Below you will find 9 crystals that contain titanium, together with their longitudinal speed of sound, transverse speed of sound and bulk modulus. These numbers were calculated using the unnamed plane-wave code and PBE. Bear in mind that the mean atomic mass needs no calculation of this kind, since it comes straight from the formula.

| crystal | structure | mean atomic mass (u) | longitudinal speed of sound (km/s) | transverse speed of sound (km/s) | bulk modulus (GPa) |
|---|---|---|---|---|---|
| TiZnO3 | Pna2_1 | 32.25 | 5.122 | 3.300 | 60 |
| Ti2CdPb | Pmmm | 103.84 | 4.103 | 2.228 | 89 |
| TiO2 | Fd-3m | 26.62 | 8.000 | 3.125 | 91 |
| Sr2HfTiO6 | Amm2 | 49.76 | 6.043 | 3.402 | 129 |
| TiNb | CsCl type | 70.39 | 4.683 | 1.115 | 136 |
| ZrTiPb2O6 | P4/mmm | 64.95 | 5.876 | 3.236 | 164 |
| Ba2SrTi3O9 | P-3m1 | 43.32 | 7.370 | 4.336 | 165 |
| TiCo2Sn | Heusler | 71.11 | 5.676 | 3.046 | 166 |
| TiBeCo2 | Heusler | 43.69 | 7.064 | 3.973 | 192 |

Of the crystals in the table, TiO2 has the highest longitudinal speed of sound, at 8.000 km/s, and Ti2CdPb has the lowest, at 4.103 km/s. In most cases, a crystal whose longitudinal speed of sound is higher has a lower mean atomic mass. Not every pair follows this. The mean atomic mass of Sr2HfTiO6 (49.76 u) is higher than that of TiZnO3 (32.25 u), even though Sr2HfTiO6 has a higher longitudinal speed of sound, 6.043 km/s against 5.122 km/s. The mean longitudinal speed of sound is 6.482 km/s for the 5 crystals that contain oxygen, and 5.381 km/s for those that do not.